**Calculated density, volume per atom and minimum direct gap of crystals that contain lead**

Listed are 8 crystals that contain lead together with their density, volume per atom and minimum direct gap. The values were calculated in Quantum ESPRESSO 7.5 with PBE+D3(BJ). Unlike the other columns, the mean atomic mass is obtained from the formula alone and not from the calculations.

```json
[
  {"crystal": "HgPbTe2 (R3m)", "density (g/cm³)": 7.3, "volume per atom (Å³)": 37.45, "mean atomic mass (u)": 165.7, "minimum direct gap (eV)": 0.70},
  {"crystal": "PbI2 (R-3m)", "density (g/cm³)": 6.1, "volume per atom (Å³)": 41.64, "mean atomic mass (u)": 153.7, "minimum direct gap (eV)": 2.19},
  {"crystal": "HgPbTeSe (P6_3mc)", "density (g/cm³)": 7.3, "volume per atom (Å³)": 35.11, "mean atomic mass (u)": 153.6, "minimum direct gap (eV)": 0.63},
  {"crystal": "ZnPb2I6 (P3m1)", "density (g/cm³)": 6.1, "volume per atom (Å³)": 37.59, "mean atomic mass (u)": 137.9, "minimum direct gap (eV)": 1.80},
  {"crystal": "CaPb2I6 (P3m1)", "density (g/cm³)": 5.5, "volume per atom (Å³)": 41.00, "mean atomic mass (u)": 135.1, "minimum direct gap (eV)": 2.34},
  {"crystal": "PbO (Pbcm)", "density (g/cm³)": 9.5, "volume per atom (Å³)": 19.44, "mean atomic mass (u)": 111.6, "minimum direct gap (eV)": 2.20},
  {"crystal": "MgPbO2 (P4mm)", "density (g/cm³)": 6.5, "volume per atom (Å³)": 16.89, "mean atomic mass (u)": 65.9, "minimum direct gap (eV)": 2.41},
  {"crystal": "SiPbC2 (I-42d)", "density (g/cm³)": 7.8, "volume per atom (Å³)": 13.72, "mean atomic mass (u)": 64.8, "minimum direct gap (eV)": 1.48}
]
```

The largest volume per atom in the table belongs to PbI2 (41.64 Å³), the smallest to SiPbC2 (13.72 Å³). In general, a higher density goes together with a smaller volume per atom in this set, although the relation is not strict. The tendency does not hold for HgPbTe2 and MgPbO2. With a density of 7.3 g/cm³, HgPbTe2 exceeds MgPbO2 (6.5 g/cm³) in this respect, but its volume per atom of 37.45 Å³ is larger than that of MgPbO2, which is 16.89 Å³. The higher density of HgPbTe2 compared with MgPbO2 comes from its mean atomic mass, 165.7 u as opposed to 65.9 u, which more than offsets its larger volume per atom. The 3 crystals that contain iodine have a mean volume per atom of 40.08 Å³, against 24.52 Å³ for the remaining entries.